The table lists the shear modulus, elastic constant C11, longitudinal speed of sound and mean nearest-neighbour distance of 9 crystals that contain gadolinium, calculated with PET-OMat-S in UPET 0.3.1.

| crystal | shear modulus (GPa) | C11 (GPa) | longitudinal speed of sound (km/s) | mean nearest-neighbour distance (Å) |
|---|---|---|---|---|
| GdYPt2Bi2 (R3m) | 41 | 139.8 | 3.5 | 2.9177 |
| GdCo3Ni2 (P6/mmm) | 58 | 206.4 | 4.8 | 2.5045 |
| GdHf2Ge2 (I4/mmm) | 35 | 104.2 | 3.7 | 2.7623 |
| GdYPt2Sb2 (R3m) | 47 | 160.4 | 4.0 | 2.8632 |
| GdYAs2 (R-3m) | 44 | 125.1 | 4.4 | 2.9300 |
| GdPt5 (P6/mmm) | 77 | 265.2 | 4.1 | 2.7608 |
| GdNiSb (half-Heusler) | 54 | 180.6 | 4.3 | 2.7735 |
| GdY (R-3m) | 16 | 61.6 | 3.0 | 3.5824 |
| GdMgCo4 (F-43m) | 33 | 140.2 | 4.3 | 2.6200 |

Elastic constant C11 and shear modulus mostly change together, with higher elastic constants C11 going along with higher shear moduli. Compare GdMgCo4 and GdYAs2. With 140.2 GPa, the elastic constant C11 of GdMgCo4 is higher than the 125.1 GPa of GdYAs2, yet its shear modulus, 33 GPa, is lower than 44 GPa. At 77 GPa, the shear modulus of GdPt5 is the highest in the table. At 16 GPa, that of GdY is the lowest.